### Crystals of space group P4/mmm that contain fluorine: elastic constant C11, shear modulus, elastic constant C33 and mean nearest-neighbour distance

The table holds calculated elastic constant C11, shear modulus, elastic constant C33 and mean nearest-neighbour distance of 13 crystals of space group P4/mmm that contain fluorine. Method: PET-MAD-S 1.6. Program: UPET.

| crystal | C11 (GPa) | shear modulus (GPa) | C33 (GPa) | mean nearest-neighbour distance (Å) |
|---|---|---|---|---|
| CsKClF | 26.42 | 9 | 54.75 | 2.99 |
| CsTlF2 | 43.44 | 12 | 59.56 | 2.90 |
| RbNaF2 | 59.60 | 18 | 79.20 | 2.65 |
| Rb2CuBiF6 | 126.82 | 19 | 38.38 | 2.35 |
| Na2ClF | 61.44 | 19 | 76.50 | 2.60 |
| CuPbPF | 73.07 | 29 | 306.89 | 2.28 |
| Li2ClF | 89.84 | 29 | 88.87 | 2.30 |
| CuSnPF | 96.99 | 35 | 320.15 | 2.23 |
| CuGePF | 126.37 | 44 | 310.15 | 2.20 |
| AlCdS2F | 172.54 | 52 | 246.37 | 2.26 |
| AlSnS2F | 184.22 | 65 | 213.93 | 2.31 |
| KWN2F | 505.03 | 110 | 232.99 | 2.16 |
| RbWN2F | 467.50 | 114 | 213.15 | 2.18 |

Sorted by elastic constant C11, the crystals show a mostly rising shear modulus. A crystal with a higher elastic constant C11 usually has a higher shear modulus. Rb2CuBiF6 does not follow this. Its elastic constant C11 is higher than that of CuPbPF, 126.82 GPa against 73.07 GPa. Yet its shear modulus is lower: 19 GPa against 29 GPa.

Going down the group, the elastic constant C11 falls steadily: CuGePF 126.37 GPa, CuSnPF 96.99 GPa, CuPbPF 73.07 GPa. KWN2F has the highest elastic constant C11 in the table, 505.03 GPa. The lowest elastic constant C11 belongs to CsKClF, with 26.42 GPa.

Whether all these crystals can be made is not shown by this kind of calculation. Some are known only on paper.